Calculated bulk modulus, Young's modulus and maximum zone-centre phonon frequency without LO shift for crystals of space group Cmmm

Entries: 13 crystals of space group Cmmm. Columns: bulk modulus, Young's modulus and maximum zone-centre phonon frequency without LO shift, as calculated with SevenNet-l3i5 in SevenNet. Only the mean atomic mass is not computed here. It is derived from the formula.

```
crystal,bulk modulus (GPa),mean atomic mass (u),Young's modulus (GPa),"max. phonon at Γ, no LO shift (cm⁻¹)"
ZnCdH4,54,30.3,56.2,1310.9
V3WO8,207,38.7,191.7,820.0
TaSbO4,149,61.1,149.0,703.8
MgHgF4,74,50.1,47.6,467.1
CoPdF4,112,40.2,36.9,462.1
CaCdF4,70,38.1,59.2,430.9
Al8CoRh2IrRu4,217,67.3,190.9,413.8
Co3PdSi8,151,42.3,84.4,380.3
Co3IrSi8,166,49.5,73.0,379.6
Co3PtSi8,163,49.7,90.7,372.5
Cu5AgPt2,163,102.0,151.2,221.4
TiNb3Ru4,241,91.4,88.6,208.2
In4SbAs3,55,100.7,47.4,125.9
```

V3WO8 has the highest Young's modulus (191.7 GPa), CoPdF4 the lowest (36.9 GPa). Crystals with a higher Young's modulus mostly have a higher bulk modulus. TaSbO4 and Co3IrSi8 run against this: TaSbO4 has the higher Young's modulus (149.0 GPa against 73.0 GPa), yet its bulk modulus is lower, 149 GPa against 166 GPa. Of the entries, 3 contain fluorine. Their Young's modulus averages 47.9 GPa, that of the others 112.3 GPa.